Table of Poisson's ratio, elastic constant C11 and Young's modulus for crystals that contain bismuth

The table below covers 12 crystals that contain bismuth. Its columns give the Poisson's ratio, elastic constant C11 and Young's modulus. None of these values was measured. They come from r2SCAN calculations in the unnamed code.

```
crystal	Poisson's ratio	C11 (GPa)	Young's modulus (GPa)
GaIn2BiO6 (R3)	0.345	281	157.3
Cs2InBiBr6 (Fm-3m)	0.309	40	18.7
YPtBi (half-Heusler)	0.295	157	118.6
YPdBi (half-Heusler)	0.292	139	107.8
LaScFeBiO6 (R3)	0.282	263	163.2
Al3BiO6 (R3)	0.281	378	257.9
Sr2FeBiO6 (Fm-3m)	0.276	253	199.7
DyPtBi (half-Heusler)	0.260	125	109.8
Al2GaBiAs2 (P3m1)	0.255	112	89.0
AlBiO3 (cubic perovskite)	0.244	349	323.6
CsMgBi (P4/nmm)	0.242	43	26.5
RbMgBi (P4/nmm)	0.240	49	31.4
```

The elastic constant C11 spans a range from 40 GPa for Cs2InBiBr6 to 378 GPa for Al3BiO6. In most cases a higher Young's modulus goes with a higher elastic constant C11. Sr2FeBiO6 and GaIn2BiO6 break the pattern. Sr2FeBiO6 has the higher Young's modulus, at 199.7 GPa against 157.3 GPa. Its elastic constant C11, 253 GPa, is lower than the 281 GPa of GaIn2BiO6. The mean elastic constant C11 is 305 GPa for the 5 crystals that contain oxygen. It is 95 GPa for all the others.